### Calculated minimum direct gap, ionisation energy and electron affinity of films that contain magnesium

Calculated values of the minimum direct gap, ionisation energy and electron affinity are given below for 15 films that contain magnesium. They were obtained with HSE06@PBE, using GPAW 26.7.0. Relaxation of the crystal structures had been carried out with r2SCAN before the present calculations were made.

| crystal | crystal structure | film | minimum direct gap (eV) | ionisation energy (eV) | electron affinity (eV) |
|---|---|---|---|---|---|
| NaMgF3(001) | Pnma | 10.7 Å | 8.16 | 9.83 | 1.68 |
| MgSiO3(11-20) | R3c | 9.7 Å | 5.47 | 7.76 | 2.29 |
| MgHf2O5(001) | Cmcm | 5.2 Å | 5.23 | 6.69 | 1.86 |
| MgC2(001) | I4/mmm | 11.2 Å | 3.85 | 7.65 | 4.11 |
| Mg3ZnCd2Te6(010) | Cm | 20.4 Å | 2.35 | 5.91 | 3.56 |
| MgPbSeS(11-20) | P-6m2 | 7.9 Å | 2.29 | 5.65 | 3.35 |
| Mg2Cd2HgTeSe4(100) | C2 | 4.8 Å | 2.10 | 6.22 | 4.12 |
| Mg3P2(111) | Pn-3m | 10.4 Å | 2.08 | 4.62 | 2.57 |
| MgGeN2(11-20) | R3m | 8.0 Å | 1.88 | 5.83 | 3.95 |
| SrMgSe2(110) | P4/mmm | 14.8 Å | 1.84 | 5.03 | 3.18 |
| MgTe2(110) | Pa-3 | 7.4 Å | 1.65 | 5.20 | 3.57 |
| NaMgSb(100) | P4/nmm | 11.5 Å | 1.45 | 4.50 | 3.07 |
| KMgBi(100) | P4/nmm | 4.9 Å | 1.20 | 3.32 | 2.12 |
| MgSnAs2(110) | I-42d | 6.5 Å | 1.16 | 5.51 | 4.44 |
| Sr4MgZnN4(100) | Cmmm | 5.4 Å | 1.15 | 3.71 | 2.56 |

The largest minimum direct gap in the table is found for NaMgF3(001) (8.16 eV), and the smallest minimum direct gap for Sr4MgZnN4(100) (1.15 eV). Crystals with a larger minimum direct gap tend to have a higher ionisation energy as well. The tendency does not hold for Mg3P2(111) and MgSnAs2(110). Here Mg3P2(111) has the larger minimum direct gap (2.08 eV, against 1.16 eV for MgSnAs2(110)), but its ionisation energy, 4.62 eV, is lower than the 5.51 eV found for MgSnAs2(110).